Computed volume per atom and bulk modulus across crystals that contain mercury

The table lists volume per atom and bulk modulus for 9 crystals that contain mercury, calculated with r2SCAN in GPAW.

\begin{tabular}{lrrr}
\hline
crystal & structure & volume per atom (Å³) & bulk modulus (GPa) \\
\hline
Na2HgSnSe3S & Cm & 27.380 & 25 \\
Cd2HgTe2S & P3m1 & 31.796 & 45 \\
Zn3HgTe4 & P3m1 & 30.064 & 46 \\
Zn2HgTe2Se & I-4m2 & 28.534 & 50 \\
ZnCdHgSe3 & P3m1 & 26.957 & 54 \\
ZnHgSe2 & P3m1 & 25.962 & 55 \\
HgS & wurtzite & 26.361 & 58 \\
HgS & zinc blende & 26.306 & 58 \\
MgHg2S3 & P3m1 & 25.078 & 58 \\
\hline
\end{tabular}

A higher bulk modulus mostly comes with a smaller volume per atom. Exceptions exist, among them Zn3HgTe4 and Na2HgSnSe3S. The bulk modulus of Zn3HgTe4 is higher (46 GPa versus 25 GPa), while its volume per atom is larger (30.064 Å³ versus 27.380 Å³). Compare also HgS (wurtzite) with ZnHgSe2: the higher bulk modulus belongs to HgS (wurtzite) at 58 GPa, against 55 GPa for ZnHgSe2, yet HgS (wurtzite) has the larger volume per atom, 26.361 Å³ against 25.962 Å³.